Below are 9 films with (001) faces with their band gap, ionisation energy and electron affinity. Every value comes from a WC calculation in SIESTA 5.4.2. The structures used here come from an earlier relaxation with PBE.

| crystal | crystal structure | film | band gap (eV) | ionisation energy (eV) | electron affinity (eV) |
|---|---|---|---|---|---|
| TiO2(001) | Pnma | 18.1 Å | 2.4 | 6.266 | 3.9 |
| Na4SnS4(001) | P-42_1c | 10.5 Å | 2.1 | 5.720 | 3.6 |
| ZnSnO3(001) | C2/m | 7.6 Å | 1.6 | 7.557 | 5.9 |
| K2Au2GeSe4(001) | Fddd | 11.8 Å | 1.5 | 4.743 | 3.2 |
| Mg2ZnO3(001) | Immm | 9.1 Å | 1.5 | 4.208 | 2.7 |
| In2WO6(001) | P4_2/mnm | 19.3 Å | 1.1 | 4.632 | 3.5 |
| CrO2(001) | P4_2/mnm | 4.4 Å | 0.6 | 6.427 | 5.8 |
| SrCuO2(001) | Cmcm | 4.0 Å | 0.4 | 4.010 | 3.7 |
| YN(001) | rock salt | 9.8 Å | 0.2 | 2.916 | 2.7 |

The ionisation energy ranges from 2.916 eV for YN(001) to 7.557 eV for ZnSnO3(001). In general, the electron affinity is larger where the ionisation energy is higher, though not in every case. K2Au2GeSe4(001) and SrCuO2(001) go against the tendency. With 4.743 eV against 4.010 eV, the ionisation energy of K2Au2GeSe4(001) is higher, while its electron affinity, 3.2 eV, is smaller than that of SrCuO2(001), 3.7 eV.